Bulk modulus and band gap in crystals of space group P-43m

This table holds bulk modulus and band gap of 9 crystals of space group P-43m. Each value is a PBEsol result from ABINIT.

\begin{tabular}{lrr}
\hline
crystal & bulk modulus (GPa) & band gap (eV) \\
\hline
In4Sb3As & 44 & 0.0 \\
Cu3SbTe4 & 56 & 0.0 \\
GaB3P4 & 139 & 0.3 \\
Hf3TiNi4Sn4 & 139 & 0.4 \\
Al4Sb3As & 57 & 0.7 \\
Al3BP4 & 100 & 1.0 \\
Ga3BP4 & 99 & 1.1 \\
CaZn3O4 & 125 & 1.5 \\
Cs4SnS4 & 15 & 2.3 \\
\hline
\end{tabular}

Here the bulk modulus varies without a clear connection to the band gap.